The table collects calculated minimum direct gaps for 16 crystals of three elements. The method was PBEsol0, and the program VASP. The geometries were not relaxed with the method used here but beforehand with r2SCAN. Unlike the other columns, the mean atomic mass was not calculated but taken from the formula.

| crystal | structure | minimum direct gap (eV) | mean atomic mass (u) |
|---|---|---|---|
| TiSi3O8 | Cmmm | 4.298 | 21.7 |
| BaTiO3 | R3m | 4.761 | 46.6 |
| AlIn4N5 | R3m | 1.507 | 55.6 |
| AlIn3N4 | P3m1 | 1.928 | 53.4 |
| TaFeSb | half-Heusler | 3.101 | 119.5 |
| Al4Sb3As | Amm2 | 1.766 | 68.5 |
| Cu3AsS4 | Pmn2_1 | 1.706 | 49.2 |
| Sc3GaO6 | R3 | 6.978 | 30.1 |
| Na4PbO3 | Cc | 3.877 | 43.4 |
| LuInO3 | R-3 | 5.164 | 67.6 |
| Ga3AsP2 | Imm2 | 2.861 | 57.7 |
| YSc5N6 | P4/mmm | 1.540 | 33.1 |
| CuBiBr4 | R-3m | 2.253 | 98.7 |
| GaInAs2 | P3m1 | 1.088 | 83.6 |
| Tl2SnCl6 | Fm-3m | 4.406 | 82.2 |
| CuBiF4 | R-3m | 3.493 | 58.1 |

Of all the crystals listed, Sc3GaO6 has the largest minimum direct gap (6.978 eV) and GaInAs2 the smallest (1.088 eV). Ordering the crystals by mean atomic mass does not bring any evident order to their minimum direct gap.